## Band gaps for a set of crystals of three elements

For 11 crystals of three elements, the band gaps below were calculated with PBEsol in FLEUR. The geometries come from an earlier relaxation with another method, HSE06. The mean atomic mass needs no calculation of the crystal. The formula gives it. Band gaps calculated with PBEsol are usually smaller than measured ones.

| crystal | band gap (eV) | mean atomic mass (u) |
|---|---|---|
| CoSnO3 (R-3) | 0.00 | 45 |
| Ga2TeS2 (I4_1md) | 2.07 | 66 |
| K5Li3O4 (P-43m) | 2.06 | 23 |
| GaCuO2 (R-3m) | 0.93 | 41 |
| BaSnF6 (R-3m) | 5.11 | 46 |
| TiSn3O8 (Immm) | 1.96 | 44 |
| LiInSe2 (R-3m) | 0.83 | 70 |
| CsNbO3 (P4mm) | 1.62 | 55 |
| Cu2SiS3 (Cc) | 1.26 | 42 |
| AlAuTe2 (I-42d) | 0.24 | 120 |
| MgNiO3 (R-3) | 1.15 | 26 |

- No clear link between band gap and mean atomic mass appears in these data.
- A near-equal band gap (2.07 eV against 2.06 eV) does not give Ga2TeS2 and K5Li3O4 a similar mean atomic mass. It is 66 u for Ga2TeS2 and 23 u for K5Li3O4.
- Of these, BaSnF6 has the largest band gap (5.11 eV) and CoSnO3 the smallest band gap (0.00 eV).